Computed formation energy and mean nearest-neighbour distance across crystals of space group Pm

This table covers 10 crystals of space group Pm. Their formation energy and mean nearest-neighbour distance come from PBEsol calculations run in SIESTA 5.4.2. No calculation enters the mean atomic mass, which the formula alone fixes.

```
crystal	formation energy (eV/atom)	mean atomic mass (u)	mean nearest-neighbour distance (Å)
Hg4Se3S	-0.30	133.92	2.5833
HgZnTe2	-0.04	130.29	2.6741
GaIn5SbAs4P	-0.17	91.35	2.5968
Ta5NbS4O4	-1.53	84.99	2.2319
V3In3As8	0.06	78.33	2.4646
Zn8Te3Se3S2	-0.51	75.43	2.4204
Hf3Si2GeN8	-1.27	55.45	1.8538
Mg3Cd5O8	-1.74	47.68	2.0794
Ge2SnN4	-0.06	45.71	1.9001
Ti2WSiO8	-2.85	36.30	1.8605
```

Where the mean nearest-neighbour distance is larger, the mean atomic mass is usually higher too. Compare Ge2SnN4 with Hf3Si2GeN8: the mean nearest-neighbour distance is 1.9001 Å against 1.8538 Å, while the mean atomic mass is 45.71 u against 55.45 u, so Ge2SnN4 has the lower mean atomic mass despite the larger mean nearest-neighbour distance.

HgZnTe2 has the largest mean nearest-neighbour distance, 2.6741 Å, while Hf3Si2GeN8 has the smallest, 1.8538 Å. The mean nearest-neighbour distance barely differs between Hg4Se3S (2.5833 Å) and GaIn5SbAs4P (2.5968 Å), while the mean atomic mass does: 133.92 u against 91.35 u.